**Computed data for crystals that contain tellurium: net spin moment per atom and band gap**

For 7 crystals that contain tellurium, the table gives the net spin moment per atom and band gap as calculated with HSE06 in VASP. All crystal structures were relaxed beforehand with PBE. Mean atomic masses are obtained from the formulas alone and are not results of the calculations.

\begin{tabular}{lrrr}
\hline
crystal & net moment per atom (μB) & mean atomic mass (u) & band gap (eV) \\
\hline
K4MnZnTe4 (I222) & 0.500 & 79 & 2.69 \\
HoTe (rock salt) & 1.527 & 146 & 0.00 \\
Mn2TeO (P3m1) & 2.336 & 63 & 0.00 \\
Mn2ZnCdTe4 (Pm) & 1.250 & 100 & 1.52 \\
Cr2Te3 (R-3) & 1.209 & 97 & 0.00 \\
K2MnTe2 (Ibam) & 1.000 & 78 & 2.58 \\
Mn2InCuTe4 (I-42m) & 0.000 & 100 & 1.74 \\
\hline
\end{tabular}

As a tendency, a smaller band gap is found together with a larger net spin moment per atom. Compared with Mn2InCuTe4, K4MnZnTe4 has the larger net spin moment per atom (0.500 μB against 0.000 μB), yet its band gap is larger, at 2.69 eV against 1.74 eV.